## Density, shear modulus and longitudinal speed of sound of crystals that contain sulfur

Calculated values of the density, shear modulus and longitudinal speed of sound are reported for 15 crystals that contain sulfur. All calculations were performed with VASP at the r2SCAN level.

```
crystal        structure  density (g/cm³)  shear modulus (GPa)  longitudinal speed of sound (km/s)
SO3                 R-3c             4.32                231.1                                10.9
FeS2                Pnnm             4.93                136.0                                 8.3
HfSF2             P4/mmm             5.07                 50.2                                 5.9
GeS            rock salt             4.43                 53.5                                 5.6
BeS2                Cccm             1.93                 13.8                                 5.5
Y4As2S3            P-6m2             4.34                 33.4                                 5.1
PdSnS             Pca2_1             7.25                 50.6                                 4.9
PdPt3S4             Fmmm             9.09                 31.9                                 4.4
Pb2SeS            P4/mmm             7.75                 31.1                                 3.5
Cd2HgTeS2           P3m1             5.96                 14.4                                 3.4
GaAgHg2Se3S           Cm             6.69                 15.8                                 3.3
GeSnS4            P222_1             3.36                 12.2                                 3.3
Pb4Te3S            Pm-3m             7.85                 27.2                                 3.2
HgS          zinc blende             7.38                 14.4                                 3.2
Hg4Te3S             Pmm2             7.65                 12.8                                 2.8
```

A broad positive correlation between shear modulus and longitudinal speed of sound is observed, with a higher shear modulus mostly going together with a higher longitudinal speed of sound. This tendency is not followed by Pb2SeS and BeS2. Although the shear modulus of Pb2SeS is higher (31.1 GPa against 13.8 GPa), its longitudinal speed of sound of 3.5 km/s is lower than the 5.5 km/s of BeS2. The upper end of the shear modulus range is occupied by SO3 (231.1 GPa) and the lower end by GeSnS4 (12.2 GPa).